I calculated the electron mean free path at 300 K and mean nearest-neighbour distance of 14 crystals that contain hafnium with PBEsol. The program used was the unnamed code. The results are collected in the table.

| crystal | electron mean free path at 300 K (nm) | mean nearest-neighbour distance (Å) |
|---|---|---|
| HfTi3N4 (Pmmm) | 4.1 | 2.11 |
| HfTi2C3 (I4/mmm) | 18.9 | 2.14 |
| HfTiN2 (P-6m2) | 9.2 | 2.17 |
| HfTiCN (R3m) | 7.6 | 2.19 |
| ZrHf2WN4 (P3m1) | 3.1 | 2.19 |
| Zr2HfTaN4 (P-6m2) | 5.9 | 2.23 |
| Hf2TaN3 (P-6m2) | 3.4 | 2.24 |
| Hf2N (CdI2 type) | 2.7 | 2.24 |
| ZrHf3N4 (P4/mmm) | 6.0 | 2.25 |
| ZrHfC2 (R-3m) | 22.6 | 2.31 |
| HfNiRuSi2 (I-4m2) | 6.7 | 2.42 |
| HfZn2 (cubic Laves) | 1.8 | 2.70 |
| Hf2Pd (I4/mmm) | 8.8 | 2.85 |
| ScHf5 (P-62m) | 5.5 | 3.09 |

I could not find a clear trend between the mean nearest-neighbour distance and the electron mean free path at 300 K in this table. Of all crystals in the table, ScHf5 has the largest mean nearest-neighbour distance, at 3.09 Å. HfTi3N4 has the smallest mean nearest-neighbour distance, at 2.11 Å. A similar mean nearest-neighbour distance does not mean a similar electron mean free path at 300 K. HfTi3N4 and HfTi2C3 show this with a mean nearest-neighbour distance of 2.11 Å and 2.14 Å, but an electron mean free path at 300 K of 4.1 nm and 18.9 nm.